**Point defects in crystals that contain oxygen: maximum shift of a host atom, defect formation energy and outward shift of the neighbours**

Each row gives the calculated maximum shift of a host atom, defect formation energy and outward shift of the neighbours of one of 6 point defects in crystals that contain oxygen (SevenNet-0+D3(BJ), SevenNet).

```
crystal    crystal structure                                             defect  max. shift of a host atom (Å)  defect formation energy (eV)  mean outward shift of neighbours (Å)
NaTeH6O6F                 R3          H vacancy (site 1 of 2), cell of 29 atoms                           0.10                           3.0                                 -0.03
MgZn5O6                 P3m1  Mg-on-Zn antisite (site 5 of 5), cell of 36 atoms                           0.02                          -2.5                                 -0.02
Mg4ZnO5                 R-3m          O vacancy (site 2 of 3), cell of 39 atoms                           0.03                           7.8                                  0.01
K4Br2O                I4/mmm         K vacancy (14-fold site), cell of 34 atoms                           0.36                           2.1                                  0.08
MgAl2SiO6              P-3m1                Mg-on-Si antisite, cell of 40 atoms                           0.18                           2.4                                  0.16
Si3GeO8                 Cmmm          O vacancy (site 3 of 3), cell of 47 atoms                           0.25                           6.3                                  0.19
```

The O vacancy in Si3GeO8 has the largest outward shift of the neighbours in the table, 0.19 Å, and the H vacancy in NaTeH6O6F the smallest, -0.03 Å. Crystals with a larger maximum shift of a host atom mostly have a larger outward shift of the neighbours as well. Compare the H vacancy in NaTeH6O6F and the Mg-on-Zn antisite in MgZn5O6: the maximum shift of a host atom is 0.10 Å against 0.02 Å, so larger for the H vacancy in NaTeH6O6F, but the outward shift of the neighbours of the H vacancy in NaTeH6O6F, -0.03 Å, is smaller than the -0.02 Å of the Mg-on-Zn antisite in MgZn5O6. Defects are neutral, and the pure elements serve as the source and sink of atoms.